For this table I ran SIESTA with PBE+D3 on 17 crystals of three elements and took their elastic constant C13 and Young's modulus from the output.

```
crystal           C13 (GPa)  Young's modulus (GPa)
Mg2PI (R3m)            9.67                   26.4
Mg2PBr (R3m)          14.12                   26.2
Mg2PCl (R3m)          18.70                   30.6
Li4PH (I4_1/a)        19.75                   40.5
LiInTe2 (I-42d)       27.48                   35.0
Ba3Se2S (P-6m2)       27.88                   53.4
LiGaTe2 (I-42d)       29.83                   40.8
Ga3SbAs2 (I-4m2)      41.31                   89.0
Ga3SbP2 (I-4m2)       44.62                   98.6
LiAuO (I4/mmm)        44.89                   66.0
HgCdTe2 (P-4m2)       46.35                   39.6
ZnSnAs2 (I-42d)       46.42                   81.7
AlInAs2 (P-4m2)       48.27                   82.5
MgSnN2 (R3m)          51.65                  127.1
ZnGeAs2 (I-42d)       53.12                   96.7
CdSnO3 (R32)          88.75                  132.9
AlIn2N3 (I-4m2)      119.71                  163.3
```

There is a loose tendency for crystals with a higher elastic constant C13 to have a higher Young's modulus too. Compare HgCdTe2 with Ba3Se2S. The elastic constant C13 of HgCdTe2 is 46.35 GPa, that of Ba3Se2S 27.88 GPa, but the Young's modulus of HgCdTe2, 39.6 GPa, is lower than that of Ba3Se2S, 53.4 GPa. In Mg2PCl 18.70 GPa, Mg2PBr 14.12 GPa, Mg2PI 9.67 GPa, each step down the group gives a smaller value of elastic constant C13.